Here you will find calculated values of the density of states near the Fermi level, product of resistivity and mean free path and mean nearest-neighbour distance for 16 crystals that contain tungsten. The calculations were done with PBEsol in VASP.

```
crystal   structure  DOS within 0.2 eV of the Fermi level (states/eV per atom)  resistivity × mean free path (×10⁻¹⁶ Ω m²)  mean nearest-neighbour distance (Å)
TaAl4W       P4/mmm                                                        0.8                                        9.65                                 2.70
VW2CN2         P3m1                                                        0.3                                       11.93                                 2.13
WB2            R-3m                                                        0.3                                        8.16                                 1.93
Ti3W         P4/mmm                                                        1.8                                        5.27                                 2.72
TaRhW2       P4/mmm                                                        1.0                                        6.47                                 2.68
WMoN         I4_1md                                                        0.6                                        8.38                                 2.09
NbWMo2         Imm2                                                        0.5                                        7.91                                 2.73
TaW4           Fmmm                                                        0.4                                        9.38                                 2.73
TaW       CsCl type                                                        0.7                                        6.11                                 2.78
TaNb2WC2       P3m1                                                        0.4                                       14.21                                 2.16
WMo            Cmmm                                                        0.5                                        6.95                                 2.72
WMo          P4/nmm                                                        0.5                                        7.67                                 2.72
TaW          P2_1/m                                                        0.7                                        6.74                                 2.75
TiW3           Cmmm                                                        0.8                                        7.53                                 2.72
TaW          P4/nmm                                                        0.6                                        7.10                                 2.76
AlWC2         P-6m2                                                        0.2                                       11.53                                 2.02
```

Crystals with a higher density of states near the Fermi level mostly have a smaller product of resistivity and mean free path, though not in every case. Compare TaAl4W with WMo (Cmmm). Although TaAl4W has the higher density of states near the Fermi level (0.8 states/eV per atom, against 0.5 states/eV per atom for WMo (Cmmm)), its product of resistivity and mean free path of 9.65 ×10⁻¹⁶ Ω m² is larger than the 6.95 ×10⁻¹⁶ Ω m² of WMo (Cmmm).

The product of resistivity and mean free path ranges from 5.27 ×10⁻¹⁶ Ω m² for Ti3W to 14.21 ×10⁻¹⁶ Ω m² for TaNb2WC2. The 3 crystals that contain carbon have a mean product of resistivity and mean free path of 12.56 ×10⁻¹⁶ Ω m², and the others one of 7.49 ×10⁻¹⁶ Ω m².